# Table of formation energy, mean nearest-neighbour distance and lattice parameter c for crystals of space group I4/mcm

Listed are 7 crystals of space group I4/mcm with their formation energy, mean nearest-neighbour distance and lattice parameter c, as calculated with optB86b-vdW in VASP 6.6.1.

\begin{tabular}{lrrr}
\hline
crystal & formation energy (eV/atom) & mean nearest-neighbour distance (Å) & c (Å) \\
\hline
CuSn2 & -0.0061 & 2.8466 & 5.58 \\
GaHgTe2 & -0.1091 & 2.8687 & 6.86 \\
Al2Cu & -0.1634 & 2.5275 & 4.87 \\
GaInTe2 & -0.2930 & 2.8592 & 6.79 \\
TlS & -0.3210 & 2.7816 & 6.89 \\
InS & -0.5559 & 2.7117 & 6.62 \\
Al2Pt & -0.6915 & 2.6399 & 5.31 \\
\hline
\end{tabular}

- Among these crystals the mean nearest-neighbour distance is largest for GaHgTe2 (2.8687 Å) and smallest for Al2Cu (2.5275 Å).
- Crystals with a larger lattice parameter c generally have a larger mean nearest-neighbour distance.
- The tendency does not hold for TlS and GaInTe2: the lattice parameter c of TlS is larger (6.89 Å against 6.79 Å), while its mean nearest-neighbour distance is smaller (2.7816 Å against 2.8592 Å).